### The minimum optical phonon frequency, elastic constant C13 and volume per atom of crystals that contain copper

This table gives calculated values of the minimum optical phonon frequency, elastic constant C13 and volume per atom for 8 crystals that contain copper, with every calculation done in UPET 0.3.1 at the PET-OMAD-S level.

```
crystal     structure  min. optical phonon at Γ (cm⁻¹)  C13 (GPa)  volume per atom (Å³)
NiCu             R-3m                            133.7     111.43                10.755
Cu5Pt3           R-3m                             67.0     125.56                12.942
Al2CuAg           R3m                             40.2      67.48                14.958
Hf3Cu4As2       P-62m                             82.3     124.68                15.102
Hf3Ga2Cu4       P-62m                             85.9     104.88                15.320
LiCuSb         P6_3mc                             64.8      45.54                17.436
K3Cu3Sb2         R-3m                            -47.5      13.56                27.006
CaCu2SiTe4      I-42m                             22.5      38.89                28.703
```

- The two ends of the range of volume per atom are CaCu2SiTe4, with the largest volume per atom of 28.703 Å³, and NiCu, with the smallest volume per atom of 10.755 Å³.
- In most cases, the crystals with a higher elastic constant C13 are the ones whose volume per atom is smaller, so the two properties tend to change in opposite directions.
- Cu5Pt3 does not follow this trend, however: its elastic constant C13 is higher than that of NiCu (125.56 GPa against 111.43 GPa), yet its volume per atom, 12.942 Å³, is larger than the 10.755 Å³ of NiCu.

Any negative entries among the phonon frequencies in the table represent imaginary frequencies. These tell us that the structure cannot be stable in this form.